For 8 crystals of space group I4/mmm, density, mean nearest-neighbour distance and formation energy were computed. The method was PET-OMat-S, and the program was UPET. The table shows the results.

```
crystal     density (g/cm³)  mean nearest-neighbour distance (Å)  formation energy (eV/atom)
Zr2HfN3               9.306                                2.254                      -1.818
YRu2P2                7.468                                2.502                      -1.040
CeNi2B2C              7.202                                1.874                      -0.503
Ni3Ru2Si10            5.178                                2.379                      -0.346
BaAg2Ge2              6.995                                2.831                      -0.344
Zr2Ag                 7.471                                3.039                      -0.122
FePd4Pt3             14.667                                2.772                      -0.093
Al4Cu                 3.757                                2.697                      -0.072
```

Crystals with a larger mean nearest-neighbour distance mostly have a higher formation energy as well. Compare BaAg2Ge2 and Al4Cu. For BaAg2Ge2, the mean nearest-neighbour distance is 2.831 Å, for Al4Cu it is 2.697 Å. So the mean nearest-neighbour distance of BaAg2Ge2 is larger. But the formation energy of BaAg2Ge2, -0.344 eV/atom, is lower than that of Al4Cu, -0.072 eV/atom. The formation energy is highest for Al4Cu (-0.072 eV/atom) and lowest for Zr2HfN3 (-1.818 eV/atom).